Crystals of two elements: volumes per atom

The data set covers 16 crystals of two elements. Their volumes per atom are computed values, from r2SCAN+D3(BJ)-ATM calculations run in the unnamed code. Mean atomic masses are included for reference and are derived from the formulae, not from the calculations.

```
crystal     structure  volume per atom (Å³)  mean atomic mass (u)
HgSe         wurtzite                  29.2                   140
NbW         CsCl type                  16.7                   138
NbW            P4/mmm                  16.7                   138
LuSc          WC type                  26.5                   110
HfAl          WC type                  19.2                   103
Al3Pt2          P-3m1                  15.8                    94
Ag2S            Pn-3m                  25.8                    83
IrO2             Pa-3                   9.6                    75
RuSi            P2_13                  12.9                    65
AlCu7           Fm-3m                  11.6                    59
MoN            P6_3mc                  10.0                    55
CuS            P6_3mc                  17.0                    48
MoO2         fluorite                   9.9                    43
LiCl        rock salt                  16.3                    21
Si3N4            P31c                  10.4                    20
Li2O     antifluorite                   7.8                    10
```

Crystals with a higher mean atomic mass generally also have a larger volume per atom, although the pattern is not without exceptions. The trend does not hold for IrO2 and LiCl. Although IrO2 has the higher mean atomic mass of the two (75 u versus 21 u), its volume per atom of 9.6 Å³ is smaller than that of LiCl (16.3 Å³). A further case is Al3Pt2, whose mean atomic mass (94 u) is higher than that of CuS (48 u) but whose volume per atom (15.8 Å³) is smaller than that of CuS (17.0 Å³). Averaged over the 3 entries that contain oxygen, the volume per atom is 9.1 Å³, compared with 17.5 Å³ for the rest.